# Calculated maximum shift of a host atom and outward shift of the neighbours for point defects in crystals that contain magnesium

Using PBE in VASP, we calculated the maximum shift of a host atom and outward shift of the neighbours of 9 point defects in crystals that contain magnesium, which the table below summarizes.

| crystal | crystal structure | defect | max. shift of a host atom (Å) | mean outward shift of neighbours (Å) |
|---|---|---|---|---|
| MgAl2Ir | Heusler | Mg-on-Al antisite, cell of 32 atoms | 0.07 | 0.043 |
| MgZn5O6 | R3 | Zn vacancy (site 2 of 3), cell of 23 atoms | 0.36 | 0.273 |
| MgCd | P3m1 | Cd vacancy (site 3 of 3), cell of 23 atoms | 0.06 | −0.026 |
| MgCd5Se3S3 | P3m1 | Cd vacancy (site 5 of 5), cell of 35 atoms | 0.26 | −0.025 |
| Mg4TeSeS2 | P3m1 | Mg vacancy (next to 3 S and 1 Se), cell of 31 atoms | 0.16 | 0.059 |
| MgZn2CdS4 | P3m1 | Cd vacancy, cell of 31 atoms | 0.18 | −0.146 |
| Mg3ZnN | Pm-3m | N-on-Zn antisite, cell of 40 atoms | 0.11 | 0.041 |
| MgZnO2 | C2/m | O vacancy (next to 3 Mg and 3 Zn), cell of 31 atoms | 0.33 | −0.055 |
| Mg2CoO4 | spinel | Mg-on-Co antisite, cell of 28 atoms | 0.15 | 0.148 |

The Zn vacancy in MgZn5O6 has the largest outward shift of the neighbours in the table, and the Cd vacancy in MgZn2CdS4 has the smallest outward shift of the neighbours. In this table, the maximum shift of a host atom and the outward shift of the neighbours vary largely independently of each other.